## Effective hole mass, band gap and effective electron mass of crystals of three elements

Below are calculated effective hole mass, band gap and effective electron mass for 15 crystals of three elements. Method: r2SCAN+rVV10, program: VASP. The geometries used here were relaxed with rev-vdW-DF2 first. The mean atomic mass column isn't a calculated result. It follows directly from the formula.

| crystal | structure | hole mass (mₑ) | mean atomic mass (u) | band gap (eV) | electron mass (mₑ) |
|---|---|---|---|---|---|
| Y2Ge2Te5 | P-3m1 | 1.556 | 107 | 1.0 | 0.635 |
| Ga2Ge2O5 | P-3m1 | 1.112 | 41 | 0.8 | 0.892 |
| CrPS4 | C2/m | 1.091 | 35 | 1.1 | 0.893 |
| CrClO | Pmmn | 1.080 | 34 | 1.4 | 1.511 |
| MoTeSe | P-6m2 | 0.958 | 101 | 0.6 | 0.690 |
| ZrSnS4 | P-3m1 | 0.769 | 56 | 1.1 | 0.510 |
| BSbN2 | P-3m1 | 0.588 | 40 | 1.7 | 0.533 |
| Al2SeS | P-6m2 | 0.552 | 41 | 1.5 | 0.509 |
| Ge3SnSe4 | Cc | 0.494 | 82 | 0.8 | 0.224 |
| GeSnS2 | P1 | 0.399 | 64 | 1.1 | 0.246 |
| GeSnS2 | Pmn2_1 | 0.321 | 64 | 1.0 | 0.248 |
| Ge2Sb2S5 | P-3m1 | 0.303 | 61 | 0.5 | 0.230 |
| Sn2AsBr | Pmn2_1 | 0.281 | 98 | 0.4 | 0.236 |
| Pb4Se3S | Pmm2 | 0.204 | 137 | 1.1 | 0.155 |
| PbBi2Se4 | R-3m | 0.201 | 134 | 0.6 | 0.155 |

Crystals with a larger effective electron mass mostly have a larger effective hole mass as well, though not in every case. This does not hold for CrClO and Y2Ge2Te5, though: the effective electron mass of CrClO is larger (1.511 mₑ compared with 0.635 mₑ), yet its effective hole mass is smaller than that of Y2Ge2Te5 (1.080 mₑ compared with 1.556 mₑ).